Calculations with PBE in VASP gave the distance to the site's neighbours, maximum gap near the Fermi level and change in volume per atom of 9 point defects in crystals that contain oxygen. The table shows the results.

```json
[
  {"crystal": "Si2GeO6", "crystal structure": "C2", "defect": "16.7% H", "mean distance to neighbours (Å)": 2.01, "max. gap near the Fermi level (eV)": 3.59, "change in volume (%)": 16.0},
  {"crystal": "AlGa3O6", "crystal structure": "R3", "defect": "In-doped, cell of 40 atoms", "mean distance to neighbours (Å)": 2.15, "max. gap near the Fermi level (eV)": 2.61, "change in volume (%)": 3.1},
  {"crystal": "Zr3HfO8", "crystal structure": "Amm2", "defect": "Y-doped, cell of 24 atoms", "mean distance to neighbours (Å)": 2.29, "max. gap near the Fermi level (eV)": 4.20, "change in volume (%)": 2.0},
  {"crystal": "ZrHfSi2O8", "crystal structure": "I-4m2", "defect": "12.5% N", "mean distance to neighbours (Å)": 1.73, "max. gap near the Fermi level (eV)": 2.98, "change in volume (%)": 1.9},
  {"crystal": "InOF", "crystal structure": "Fddd", "defect": "Sn-doped, cell of 24 atoms", "mean distance to neighbours (Å)": 2.13, "max. gap near the Fermi level (eV)": 1.02, "change in volume (%)": 1.4},
  {"crystal": "MgZnO2", "crystal structure": "Cm", "defect": "25% Al", "mean distance to neighbours (Å)": 1.82, "max. gap near the Fermi level (eV)": 1.89, "change in volume (%)": 0.0},
  {"crystal": "SiGe3O8", "crystal structure": "P2/m", "defect": "8.33% Al", "mean distance to neighbours (Å)": 1.90, "max. gap near the Fermi level (eV)": 2.13, "change in volume (%)": -0.2},
  {"crystal": "InCu7O4", "crystal structure": "C2/m", "defect": "Mg-doped, cell of 24 atoms", "mean distance to neighbours (Å)": 1.95, "max. gap near the Fermi level (eV)": 0.43, "change in volume (%)": -0.4},
  {"crystal": "Cu2O", "crystal structure": "Cmme", "defect": "25% N, +2.4% biaxial strain in the (110) plane", "mean distance to neighbours (Å)": 1.83, "max. gap near the Fermi level (eV)": 0.60, "change in volume (%)": -1.3}
]
```

The maximum gap near the Fermi level and the change in volume per atom tend to rise together. A larger maximum gap near the Fermi level usually goes with a larger change in volume per atom. SiGe3O8 with 8.33% Al and Sn-doped InOF go against this trend. SiGe3O8 with 8.33% Al has the larger maximum gap near the Fermi level of the two, 2.13 eV against 1.02 eV. Yet its change in volume per atom is smaller: -0.2 % against 1.4 %. Of all crystals here, Y-doped Zr3HfO8 has the largest maximum gap near the Fermi level, with 4.20 eV. At the other end is Mg-doped InCu7O4, with 0.43 eV.